Here are density, effective hole mass and lattice parameter a for 10 crystals of space group I-42m. All values come from HSE06 calculations run in the unnamed plane-wave code.

\begin{tabular}{lrrr}
\hline
crystal & density (g/cm³) & hole mass (mₑ) & a (Å) \\
\hline
Ca2GaAgSe4 & 3.930 & 2.1 & 6.32 \\
Al4GeSb2Se & 3.930 & 0.2 & 5.96 \\
Ca2GaAgTe4 & 4.242 & 2.2 & 6.67 \\
Mg2GaAgSe4 & 4.368 & 0.6 & 6.02 \\
Ga4GeSb2Se & 5.276 & 0.1 & 5.96 \\
MgCu2GeTe4 & 5.319 & 0.2 & 6.19 \\
Zn2GaAgTe4 & 5.680 & 0.3 & 6.26 \\
Li2HgPbTe4 & 5.771 & 0.2 & 6.46 \\
Cu2HgGeTe4 & 6.566 & 0.1 & 6.19 \\
CdAu2SiTe4 & 7.043 & 0.1 & 6.32 \\
\hline
\end{tabular}

Density and effective hole mass tend to move in opposite directions here: where the density is higher, the effective hole mass is mostly smaller. Compare Li2HgPbTe4 with Ga4GeSb2Se: density is 5.771 g/cm³ and 5.276 g/cm³, effective hole mass is 0.2 mₑ and 0.1 mₑ. So Li2HgPbTe4 has the higher density but the larger effective hole mass. The 4 crystals that contain silver have a mean effective hole mass of 1.3 mₑ. For the others the mean is 0.2 mₑ.